**A table of crystals of two elements and their band gaps**

We calculated the band gaps for 9 crystals of two elements with PBE+D3 in SIESTA, and the results are listed below. Keep in mind that the structures were first relaxed with PBE, and only then were the values calculated with another method. The mean atomic mass is worked out from the formula, not from the calculations.

```
crystal    structure  mean atomic mass (u)  band gap (eV)
RbGa3          I-4m2                  73.7          0.180
Ca2Sb         I4/mmm                  67.3          0.000
Al2O3           R-3c                  20.4          5.726
La2O3          P-3m1                  65.2          3.863
Ga2O3           C2/m                  37.5          1.898
SiO2          C222_1                  20.0          5.779
Ga2S3             Cc                  47.1          1.632
GaP      zinc blende                  50.3          1.623
SiO2             I-4                  20.0          6.139
```

The band gap runs from 0.000 eV for Ca2Sb up to 6.139 eV for SiO2 (I-4). As a general tendency, the mean atomic mass is lower where the band gap is larger. La2O3 and Ga2S3 go against this. With 3.863 eV, La2O3 has the larger band gap (for Ga2S3 it is 1.632 eV), but the mean atomic mass of La2O3, 65.2 u, is higher than that of Ga2S3, 47.1 u. Averaged over the 5 crystals that contain oxygen, the band gap is 4.681 eV. Over all the others, it is 0.859 eV.